Effective electron mass, density and volume per atom of crystals that contain vanadium

For 6 crystals that contain vanadium, we calculated the effective electron mass, density and volume per atom with r2SCAN as implemented in the unnamed code. The calculations do not provide the mean atomic mass. It is obtained from the formula of each crystal.

```
crystal              electron mass (mₑ)  density (g/cm³)  mean atomic mass (u)  volume per atom (Å³)
Lu2VAsO8 (I-4m2)                    2.2             6.60                 50.32                 12.66
Ta2NbVO10 (Pmm2)                    0.9             6.56                 47.55                 12.04
VFeP (half-Heusler)                 0.5             6.13                 45.92                 12.43
Zr2NbVO8 (I-4)                      1.4             5.79                 37.86                 10.86
Na3V6N11 (P4bm)                     1.6             3.16                 26.43                 13.89
Na3VTe4 (P-43m)                     2.7             2.44                 78.79                 53.56
```

Na3VTe4 shows the largest volume per atom, 53.56 Å³. At the other end, Zr2NbVO8 has the smallest volume per atom, 10.86 Å³. There is a tendency for the effective electron mass to be larger where the volume per atom is larger. VFeP and Zr2NbVO8 run against this tendency. VFeP has the larger volume per atom of the two (12.43 Å³ against 10.86 Å³), yet its effective electron mass is smaller (0.5 mₑ against 1.4 mₑ). Lu2VAsO8 and VFeP match closely in volume per atom (12.66 Å³, 12.43 Å³) but not in effective electron mass (2.2 mₑ, 0.5 mₑ). Averaged over the 3 crystals that contain oxygen, the volume per atom is 11.85 Å³, against 26.63 Å³ for the rest.